Using FLEUR MaX-R8.1 at the LDA level, the densities of states near the Fermi level were computed for 14 crystals that contain tungsten, and the table below reports them. The structures used here were relaxed beforehand with PBEsol, a separate method from the one used for the properties. The mean atomic mass is taken from the chemical formula and does not depend on the calculations.

| crystal | structure | DOS within 0.2 eV of the Fermi level (states/eV per atom) | mean atomic mass (u) |
|---|---|---|---|
| PdW2B2 | Immm | 0.317 | 99.1 |
| Pt2WTe6 | C2/m | 0.643 | 148.8 |
| TiCo4Ir2W | Amm2 | 0.791 | 106.5 |
| TiW2CN2 | P-6m2 | 0.255 | 75.9 |
| TaW | P4/nmm | 0.591 | 182.4 |
| CoW7 | Cmmm | 0.805 | 168.2 |
| TaWCN | R3m | 0.320 | 97.7 |
| VW3CN3 | P3m1 | 0.434 | 82.1 |
| W4MoN5 | P-6m2 | 0.515 | 90.1 |
| WO2 | P4_2/mnm | 0.298 | 71.9 |
| MnWSn | P6_3/mmc | 0.834 | 119.2 |
| WSi2 | P6/mmm | 0.414 | 80.0 |
| RuW | P4/mmm | 0.984 | 142.5 |
| RuWSi | half-Heusler | 0.137 | 104.3 |

As a broad tendency, the crystals with a higher density of states near the Fermi level are also the ones with a higher mean atomic mass, though not in every case. The comparison between WSi2 and RuWSi departs from this pattern, since WSi2 has the higher density of states near the Fermi level, 0.414 states/eV per atom against 0.137 states/eV per atom, while its mean atomic mass is lower, 80.0 u against 104.3 u.

These calculations leave open whether all the crystals can be made, since some of them have so far existed only on paper.